This table gathers calculated values of outward shift of the neighbours and maximum shift of a host atom for 12 point defects in crystals that contain selenium. The calculations used PBE and were run in GPAW.

| crystal | crystal structure | defect | mean outward shift of neighbours (Å) | max. shift of a host atom (Å) |
|---|---|---|---|---|
| Bi2Se3 | – | Bi vacancy, sheet, cell of 34 atoms | 0.070 | 0.14 |
| Cd2HgSeS2 | P3m1 | Cd-on-Hg antisite, cell of 24 atoms | −0.029 | 0.03 |
| WSeS | – | Se vacancy (site 3 of 3), sheet, cell of 26 atoms | −0.042 | 0.11 |
| Cd2TeSe | P-4m2 | Se vacancy, cell of 31 atoms | 0.027 | 0.77 |
| Mo3Se2S4 | – | Se vacancy, sheet, cell of 35 atoms | −0.004 | 0.10 |
| CdSe | zinc blende | Se vacancy, cell of 31 atoms | −0.407 | 0.41 |
| Cd2SeS | R-3m | Se-on-S antisite, cell of 28 atoms | 0.065 | 0.07 |
| Ge3SnTe3Se | P1 | Sn-on-Ge antisite (site 1 of 3), −1% biaxial strain in the (001) plane, cell of 32 atoms | 0.090 | 0.12 |
| Ge2SnTe2Se | P3m1 | Sn-on-Ge antisite (6-fold site), cell of 24 atoms | 0.076 | 0.10 |
| BaAg2SnSe4 | I222 | Ag-on-Sn antisite, cell of 32 atoms | 0.041 | 0.19 |
| Cd4Hg2Se5S | P3m1 | Se-on-Hg antisite (next to 1 S and 3 Se), cell of 36 atoms | −0.004 | 0.44 |
| Zn2SeS | P-4m2 | Zn vacancy, cell of 31 atoms | −0.074 | 0.16 |

Across these crystals, the outward shift of the neighbours gives little guide to the maximum shift of a host atom. For the 5 crystals that contain cadmium, the maximum shift of a host atom averages 0.34 Å. The other crystals average 0.13 Å.